Calculated distance to the site's neighbours and change in volume per atom for copper-doped crystals

VASP 6.6.1 calculations at the PBEsol level gave the distance to the site's neighbours and change in volume per atom of the 9 copper-doped crystals listed here.

| crystal | crystal structure | defect | mean distance to neighbours (Å) | change in volume (%) |
|---|---|---|---|---|
| Al3CoNi2 | P-3m1 | Cu-doped, cell of 36 atoms | 2.5170 | 0.716 |
| NiWO4 | P2/c | Cu-doped, cell of 24 atoms | 2.0578 | 0.331 |
| Ta6AgAu | Pm-3 | Cu-doped, cell of 32 atoms | 2.8212 | -0.681 |
| Al6Co | I4/mmm | Cu-doped, cell of 35 atoms | 2.5102 | 0.692 |
| Zn2CdSe3 | P3m1 | Cu-doped, cell of 24 atoms | 2.4062 | -1.143 |
| Ti4Co7Ge6 | Im-3m | Cu-doped, cell of 34 atoms | 2.4213 | 1.250 |
| MgTiAl2O6 | P-3m1 | Cu-doped, cell of 40 atoms | 2.0513 | -2.045 |
| Al6Ag | C2/m | Cu-doped, cell of 28 atoms | 2.7946 | -1.436 |
| Mg3InAg4 | R-3m | Cu-doped, cell of 32 atoms | 3.0023 | -0.799 |

The change in volume per atom ranges from -2.045 % for Cu-doped MgTiAl2O6 to 1.250 % for Cu-doped Ti4Co7Ge6. Change in volume per atom and distance to the site's neighbours show no clear relation in this table. The 3 crystals that contain cobalt have a mean change in volume per atom of 0.886 %, the others one of -0.962 %.